## A table of minimum direct gaps for crystals of space group R3m

Calculations with r2SCAN0 in VASP supply the minimum direct gaps of 10 crystals of space group R3m, which the following table sets side by side. All calculations start from crystal structures that PBEsol has already relaxed. The mean atomic mass does not come from the calculations. It follows directly from the chemical formula.

| crystal | minimum direct gap (eV) | mean atomic mass (u) |
|---|---|---|
| ScInN2 | 3.328 | 46.9 |
| CdHg4Te5 | 0.967 | 155.3 |
| CdHg4S5 | 1.529 | 107.5 |
| TiSiC2 | 3.111 | 25.0 |
| CdHg4Se5 | 0.932 | 131.0 |
| BaCaTi2O6 | 4.834 | 36.9 |
| MgPbTeSe | 2.304 | 109.5 |
| YScN2 | 4.390 | 40.5 |
| HgPb3Te4 | 2.046 | 166.6 |
| AgAsO3 | 2.768 | 46.2 |

Crystals with a larger minimum direct gap mostly have a lower mean atomic mass. The trend does not hold for YScN2 and TiSiC2. The minimum direct gap of YScN2 (4.390 eV) exceeds that of TiSiC2 (3.111 eV), while the mean atomic mass of YScN2 (40.5 u) is higher than the 25.0 u of TiSiC2. Compare HgPb3Te4 with CdHg4Se5 and the rule fails again. The minimum direct gap is larger for HgPb3Te4, 2.046 eV rather than 0.932 eV. The mean atomic mass, however, is higher for HgPb3Te4: 166.6 u, where CdHg4Se5 has 131.0 u. The minimum direct gap ranges from 0.932 eV for CdHg4Se5 up to 4.834 eV for BaCaTi2O6. The series CdHg4S5 1.529 eV, CdHg4Se5 0.932 eV, CdHg4Te5 0.967 eV shows no steady trend in the minimum direct gap down the group.